# Formation energy, mean nearest-neighbour distance, density and band gap for a set of crystals of space group Cm that contain sulfur

For 14 crystals of space group Cm that contain sulfur, I calculated the formation energy, mean nearest-neighbour distance, density and band gap with PBEsol in Quantum ESPRESSO. The results are in the table below. As a rule, the band gaps from PBEsol fall below the measured values.

```
crystal     formation energy (eV/atom)  mean nearest-neighbour distance (Å)  density (g/cm³)  band gap (eV)
Sn2TeS                           −0.36                                 2.94            6.101           0.00
Hf5Se3S                          −1.08                                 2.67           10.627           0.00
Mg2Sn2SeS3                       −0.88                                 2.66            4.452           0.72
Tl3AsSe2S                        −0.27                                 2.65            7.701           0.32
Hg4TeSeS2                        −0.14                                 2.60            7.825           0.00
Hg4TeS3                          −0.13                                 2.56            7.733           0.00
Nb5Se3S                          −0.83                                 2.56            7.557           0.00
Mg4TeSeS2                        −1.19                                 2.51            2.961           1.88
Mg4TeS3                          −1.23                                 2.49            2.678           1.82
MgCdS2                           −1.02                                 2.46            3.530           1.98
ZnCd3Se2S2                       −0.61                                 2.45            5.194           0.83
Zn2Cd3S5                         −0.69                                 2.40            4.666           1.26
Zn4TeSeS2                        −0.62                                 2.38            5.017           0.86
ScAl2InS6                        −1.13                                 2.36            3.311           1.41
```

Of the crystals in the table, Sn2TeS has the largest mean nearest-neighbour distance, at 2.94 Å, and ScAl2InS6 has the smallest mean nearest-neighbour distance, at 2.36 Å. Crystals with a larger mean nearest-neighbour distance tend, on the whole, to have a smaller band gap. This does not hold for Mg4TeSeS2 and Zn4TeSeS2. The mean nearest-neighbour distance of Mg4TeSeS2 is larger, at 2.51 Å against 2.38 Å, but its band gap is larger, at 1.88 eV against 0.86 eV. Likewise, Mg2Sn2SeS3 has a larger mean nearest-neighbour distance than Hg4TeS3, at 2.66 Å against 2.56 Å, but a larger band gap, at 0.72 eV against 0.00 eV. MgCdS2 and ZnCd3Se2S2 have nearly the same mean nearest-neighbour distance (2.46 Å and 2.45 Å) but clearly different values of band gap (1.98 eV and 0.83 eV).